Crystals that contain silver: mean nearest-neighbour distances

The values below are calculated with SevenNet-0+D3(BJ) in SevenNet 0.13.0 and cover the mean nearest-neighbour distances of 14 crystals that contain silver. The mean atomic mass follows from the formula alone and is not a result of the calculations.

```
crystal	structure	mean atomic mass (u)	mean nearest-neighbour distance (Å)
CuAgI2	P-4m2	106.30	2.65
Cs2AgBiBr6	I4/mmm	106.21	3.04
LaAgTeS	P2_1/c	101.61	2.68
Cs2InAgBr6	Fm-3m	96.79	2.96
InAgS2	Ama2	71.70	2.47
RbAgO	I4/mmm	69.78	2.32
In4CuAg3S8	Pm	68.93	2.40
La3AgGeS7	P6_3	68.47	2.47
AgGaS2	R3m	60.43	2.42
LiLa4AgO8	Cmmm	57.03	2.10
AgAsNF	R3m	53.95	2.20
AgNbO3	Fd-3m	49.75	2.12
Ag2SO4	Fddd	44.54	1.75
VAgO3	Fd-3m	41.36	2.01
```

The data show a broad trend in which the mean atomic mass is higher where the mean nearest-neighbour distance is larger. Cs2InAgBr6 departs from this trend: its mean nearest-neighbour distance is larger than that of CuAgI2 (2.96 Å against 2.65 Å), yet its mean atomic mass is lower (96.79 u against 106.30 u). The mean nearest-neighbour distance ranges from 1.75 Å for Ag2SO4 to 3.04 Å for Cs2AgBiBr6.